The 12 crystals that contain iodine in the table below are compared by their minimum optical phonon frequency, Poisson's ratio and Debye temperature. Every entry is a calculated value, obtained with PET-OMAD-S as implemented in UPET 0.3.1.

```
crystal   structure  min. optical phonon at Γ (cm⁻¹)  Poisson's ratio  elastic Debye temperature (K)
Ca2PI          R-3m                            68.02            0.241                         266.83
Mg4IBr7          Cm                            43.57            0.239                         230.87
SrCaSbI        Pmmm                            43.81            0.261                         205.10
BaSrPI          R3m                            55.94            0.257                         188.84
Ba2CuIO2       R-3m                            39.28            0.355                         179.06
Sn2SbI        P-6m2                            49.10            0.294                         167.45
ScSnSe2I      I-4m2                            23.44            0.390                         152.35
InI            Cmcm                            30.44            0.275                         132.66
LiI        wurtzite                            26.38            0.386                         107.38
Pb4IBr7          Cm                            16.43            0.344                         100.60
SrCaAsI        Pmm2                            35.23            0.430                          95.84
Ag2HgI4       P-42m                            23.29            0.330                          91.35
```

Crystals with a higher Poisson's ratio tend, on the whole, to have a lower Debye temperature. One departure from the rule concerns ScSnSe2I and Ag2HgI4. Although ScSnSe2I has the higher Poisson's ratio (0.390, compared with 0.330), its Debye temperature of 152.35 K is higher than the 91.35 K of Ag2HgI4.

Whether all of these crystals can be prepared is not something these calculations can settle, and several of them have so far existed only in theory.